Defect formation energy and maximum shift of a host atom of nitrogen vacancies

I ran MACE-MPA-0 calculations in MACE for 11 nitrogen vacancies. The table gives the resulting defect formation energy and maximum shift of a host atom for each of them.

| crystal | crystal structure | defect | defect formation energy (eV) | max. shift of a host atom (Å) |
|---|---|---|---|---|
| ScTiN2 | R-3m | N vacancy, cell of 27 atoms | 3.59 | 0.122 |
| Zr4HfCN4 | Cm | N vacancy (site 4 of 4), cell of 29 atoms | 3.39 | 0.058 |
| Mg2SiGeN4 | Pc | N vacancy (site 4 of 4), cell of 31 atoms | 3.16 | 0.244 |
| YScN2 | C2/m | N vacancy (next to 2 Sc and 4 Y), cell of 31 atoms | 2.95 | 0.148 |
| TaWN2 | P-6m2 | N vacancy, cell of 35 atoms | 2.24 | 0.065 |
| ScAlInN3 | P3m1 | N vacancy (next to 3 Al and 3 In), cell of 23 atoms | 2.06 | 0.180 |
| Ge3N4 | Fd-3m | N vacancy, cell of 27 atoms | 1.94 | 0.147 |
| TiPN3 | Amm2 | N vacancy (next to 1 P), cell of 29 atoms | 1.83 | 0.334 |
| Si3Ge2SnN8 | C2 | N vacancy (site 3 of 4), cell of 27 atoms | 1.55 | 0.408 |
| HfSi2GeSn2N8 | Pm | N vacancy (site 5 of 8), cell of 27 atoms | 1.29 | 0.322 |
| ZrHf2Sn3N8 | P1 | N vacancy (site 5 of 8), cell of 27 atoms | 1.07 | 0.228 |

Crystals with a higher defect formation energy mostly have a smaller maximum shift of a host atom. Not every pair fits. The maximum shift of a host atom of the N vacancy in Mg2SiGeN4 is larger than that of the N vacancy in Ge3N4 (0.244 Å against 0.147 Å), although the defect formation energy of the N vacancy in Mg2SiGeN4 is higher (3.16 eV against 1.94 eV). Averaged over the 3 crystals that contain silicon, the maximum shift of a host atom is 0.325 Å, against 0.160 Å for the rest.

All defects here are neutral. Their energies refer to atoms exchanged with the pure elements.